Aluminium-doped crystals that contain lead and their density of states near the Fermi level and substitution energy

We calculated density of states near the Fermi level and substitution energy for 6 aluminium-doped crystals that contain lead with PBEsol, using VASP, and put the results in the table below.

```
crystal,crystal structure,defect,DOS within 0.4 eV of the Fermi level (states/eV per atom),substitution energy (eV)
ZnPd6Pb,P4/mmm,"Al-doped, cell of 32 atoms",0.79,-1.43
Nb3Pb,Pm-3n,"Al-doped, cell of 32 atoms",1.15,-1.01
Si3Pb,P-4m2,"Al-doped, cell of 32 atoms",0.21,-0.56
Rh3Pb2Se2,R-3m,"Al-doped, cell of 28 atoms",0.46,-0.48
In4Sn3Pb,I-42m,"Al-doped, cell of 32 atoms",0.55,0.36
Si11Pb,P3m1,"Al-doped, cell of 48 atoms",0.10,0.51
```

Crystals with a higher substitution energy mostly have a lower density of states near the Fermi level. One exception is Al-doped In4Sn3Pb against Al-doped Si3Pb: Al-doped In4Sn3Pb has the higher substitution energy (0.36 eV versus −0.56 eV), but its density of states near the Fermi level is higher, 0.55 states/eV per atom versus 0.21 states/eV per atom. Of all the crystals listed, Al-doped Nb3Pb comes out with the highest density of states near the Fermi level, 1.15 states/eV per atom, while Al-doped Si11Pb has the lowest, 0.10 states/eV per atom.